We calculate the ionisation energy, band gap and layer spacing of 12 sheets that contain cadmium with PBE+D3(BJ) in GPAW 26.7.0, and the following table reports the results.

| crystal | form | ionisation energy (eV) | band gap (eV) | layer spacing (Å) |
|---|---|---|---|---|
| CdF2 | parallel, F over a deeper F | 8.76 | 3.48 | 4.299 |
| CaCdCl4 | 2 layers | 8.01 | 4.01 | 5.837 |
| TiCdCl6 | 2 layers | 7.76 | 1.98 | 5.856 |
| ZnCdCl4 | 2 layers | 7.80 | 3.92 | 5.886 |
| CdHgCl4 | 2 layers | 7.65 | 2.65 | 5.893 |
| CdCl2 | turned 180°, Cl over a deeper Cl | 7.96 | 3.77 | 5.895 |
| CdBr2 | 2 layers | 7.18 | 3.06 | 6.344 |
| ZnCdP2S6 | 2 layers | 6.13 | 2.07 | 6.470 |
| Cd2I3Cl | 3 layers | 6.30 | 2.02 | 6.788 |
| CdI2 | 2 layers | 6.26 | 2.33 | 6.861 |
| CdGeI4 | 2 layers | 5.85 | 1.89 | 6.881 |
| CdPbI4 | 2 layers | 6.09 | 2.16 | 6.910 |

A larger layer spacing tends to go with a lower ionisation energy in this table. Compare CdCl2 with TiCdCl6. The layer spacing of CdCl2 is larger (5.895 Å against 5.856 Å), while its ionisation energy is higher (7.96 eV against 7.76 eV). The ionisation energy spans a range from 5.85 eV for CdGeI4 to 8.76 eV for CdF2. If we separate the 4 crystals that contain iodine from the rest, their mean ionisation energy is 6.12 eV, against 7.66 eV for the remainder.